Below are 7 films with (11-20) faces. Their minimum direct gap and ionisation energy were calculated using PBE as implemented in SIESTA.

```
crystal           crystal structure                    film  minimum direct gap (eV)  ionisation energy (eV)
GaP(11-20)                 wurtzite                   9.7 Å                    1.880                    5.38
Mg2ZnCdO4(11-20)               P3m1                   6.7 Å                    1.771                    5.60
Y2ScAlN4(11-20)                 R3m                   6.6 Å                    1.562                    2.95
YAlO3(11-20)                   R-3c                   5.3 Å                    4.081                    6.15
MgSnTeC(11-20)                    –  8 Å, Te at the surface                    0.473                    4.38
BN(11-20)                  wurtzite                  12.8 Å                    4.354                    6.75
CuAgBr2(11-20)                  R3m                   4.2 Å                    1.659                    4.93
```

The ionisation energy generally follows the minimum direct gap: where one is larger, the other is usually higher. Not every pair fits. GaP(11-20) has a minimum direct gap of 1.880 eV and Mg2ZnCdO4(11-20) one of 1.771 eV, yet the ionisation energy of GaP(11-20) (5.38 eV) is lower than that of Mg2ZnCdO4(11-20) (5.60 eV). The minimum direct gap ranges from 0.473 eV for MgSnTeC(11-20) to 4.354 eV for BN(11-20).